Computed distance to the site's neighbours and maximum gap near the Fermi level of point defects in crystals that contain sulfur

Calculated with PBE in VASP 6.6.1, the distance to the site's neighbours and maximum gap near the Fermi level of 6 point defects in crystals that contain sulfur are collected in the table below.

| crystal | crystal structure | defect | mean distance to neighbours (Å) | max. gap near the Fermi level (eV) |
|---|---|---|---|---|
| Cd5Se4S | R3m | 6.67% Al | 2.424 | 0.4 |
| SnS2 | Fd-3m | Bi-doped, cell of 24 atoms | 2.758 | 0.5 |
| ZnS | wurtzite | 25% P | 2.393 | 1.1 |
| WS2 | – | 12.5% As, sheet | 2.586 | 1.5 |
| Li4GeS3O | Cmc2_1 | Ga-doped, cell of 36 atoms | 1.889 | 1.8 |
| Li4SeS | R-3m | P-doped, cell of 24 atoms | 2.547 | 2.2 |

Of all entries, P-doped Li4SeS has the largest maximum gap near the Fermi level, at 2.2 eV, and Cd5Se4S with 6.67% Al the smallest, at 0.4 eV. Distance to the site's neighbours shows no clear dependence on maximum gap near the Fermi level here.